**Crystals of space group Pmmm: density and mean nearest-neighbour distance**

Calculations with LDA in SIESTA gave the density and mean nearest-neighbour distance shown here. The table contains 8 crystals of space group Pmmm. The column with the mean atomic mass comes from the formula alone.

| crystal | density (g/cm³) | mean nearest-neighbour distance (Å) | mean atomic mass (u) |
|---|---|---|---|
| SiGe2SnO8 | 6.01 | 1.86 | 35.00 |
| Al3NiRu2 | 7.59 | 2.50 | 56.96 |
| HfIr2WO8 | 11.06 | 1.97 | 72.90 |
| AlNiAgPt | 11.96 | 2.61 | 97.16 |
| Zn3Pt3Si2 | 12.83 | 2.61 | 104.69 |
| Ge3SnTe4 | 6.52 | 2.96 | 105.88 |
| VPdPt | 14.24 | 2.64 | 117.48 |
| Ta3Nb5 | 12.16 | 2.81 | 125.92 |

As a rule, a higher mean atomic mass comes with a higher density. The trend is clear but not strict. Ge3SnTe4 and HfIr2WO8 form an exception. The mean atomic mass of Ge3SnTe4 is 105.88 u, against 72.90 u for HfIr2WO8. The density of Ge3SnTe4 is 6.52 g/cm³, which is lower than the 11.06 g/cm³ of HfIr2WO8. The lower density of Ge3SnTe4 comes from the room its atoms take up. Its volume per atom is 27.0 Å³, against 10.9 Å³ for HfIr2WO8. The heavier atoms of Ge3SnTe4 do not offset this. Density is mass over volume, so this is the entire reason. The largest value of the density is 14.24 g/cm³, for VPdPt. The smallest is 6.01 g/cm³, for SiGe2SnO8.